This entry collects net spin moment per atom and density of states at the Fermi level of 6 crystals of three elements, each obtained with optB88-vdW in SIESTA.

```
crystal,structure,net moment per atom (μB),DOS at the Fermi level (states/eV per atom)
Mn2PBr,P3m1,0.04,0.5
Mn2AsBr,P3m1,0.00,0.3
Mn2FeCo,P4/mmm,1.76,0.8
Mn2FePd,P4/mmm,1.99,0.7
Mn2FeNi,P4/mmm,1.90,0.8
Mn2SbBr,P3m1,0.00,0.6
```

The 3 crystals that contain bromine have a mean net spin moment per atom of 0.01 μB, the others one of 1.88 μB. The density of states at the Fermi level tends to follow the net spin moment per atom: a larger net spin moment per atom usually comes with a higher density of states at the Fermi level. The tendency does not hold for Mn2FePd and Mn2FeCo. With a larger net spin moment per atom (1.99 μB against 1.76 μB), Mn2FePd still has a lower density of states at the Fermi level (0.7 states/eV per atom against 0.8 states/eV per atom).